Computed mean nearest-neighbour distance, Fermi velocity, density of states near the Fermi level and density for a set of crystals that contain molybdenum

The 6 crystals that contain molybdenum considered here were each calculated with PBEsol, using GPAW 26.7.0, and their mean nearest-neighbour distance, Fermi velocity, density of states near the Fermi level and density are collected in the table.

| crystal | mean nearest-neighbour distance (Å) | mean Fermi velocity (×10⁵ m/s) | DOS within 0.2 eV of the Fermi level (states/eV per atom) | density (g/cm³) |
|---|---|---|---|---|
| TaMo3 (Cmmm) | 2.701 | 7.054 | 0.47 | 12.3 |
| WMo3 (P2/m) | 2.712 | 7.130 | 0.58 | 12.7 |
| CuMo (P4/nmm) | 2.553 | 4.101 | 0.62 | 9.7 |
| AlFeMo (I4mm) | 2.490 | 2.906 | 0.73 | 7.7 |
| CoRu2Mo (P4/mmm) | 2.632 | 4.027 | 0.85 | 11.4 |
| TiMo (CsCl type) | 2.709 | 4.262 | 1.69 | 7.8 |

Of all entries, TiMo has the highest density of states near the Fermi level and TaMo3 the lowest density of states near the Fermi level, at 1.69 states/eV per atom and 0.47 states/eV per atom respectively. The data suggest an inverse tendency: where the density of states near the Fermi level is higher, the density is usually lower. An exception is WMo3. Its density of states near the Fermi level (0.58 states/eV per atom) is higher than that of TaMo3 (0.47 states/eV per atom), yet its density, 12.7 g/cm³, is higher than the 12.3 g/cm³ of TaMo3.